## Point defects in crystals that contain gallium: calculated change in volume per atom, maximum gap near the Fermi level and distance to the site's neighbours

For 6 point defects in crystals that contain gallium, the change in volume per atom, maximum gap near the Fermi level and distance to the site's neighbours were calculated with PBE, using Quantum ESPRESSO 7.5, and are summarised in the table.

\begin{tabular}{lrrrrr}
\hline
crystal & crystal structure & defect & change in volume (\%) & max. gap near the Fermi level (eV) & mean distance to neighbours (Å) \\
\hline
ZnGa2O4 & spinel & Al-doped, cell of 28 atoms & -1.17 & 2.5 & 1.9490 \\
La2AlGaO6 & R-3 & Sr-doped, cell of 30 atoms & 0.09 & 4.5 & 2.5415 \\
AlGaInP3 & P3m1 & Sn-doped, cell of 24 atoms & 0.50 & 1.1 & 2.5440 \\
GaAlP2 & R3m & 25\% Ge & 0.90 & 0.5 & 2.4310 \\
GaP & zinc blende & 12.5\% Ge & 1.88 & 0.8 & 2.4303 \\
GaInO3 & P6\_3/mmc & 25\% Ge & 1.72 & 0.3 & 1.9706 \\
\hline
\end{tabular}

The maximum gap near the Fermi level is largest for Sr-doped La2AlGaO6, with 4.5 eV, and smallest for GaInO3 with 25% Ge, with 0.3 eV. The maximum gap near the Fermi level and the change in volume per atom tend to move in opposite directions, a larger maximum gap near the Fermi level usually being accompanied by a smaller change in volume per atom. The tendency does not hold for Sr-doped La2AlGaO6 compared with Al-doped ZnGa2O4. With maximum gap near the Fermi level values of 4.5 eV and 2.5 eV, their changes in volume per atom are 0.09 % and -1.17 %, so the change in volume per atom of Sr-doped La2AlGaO6 is larger.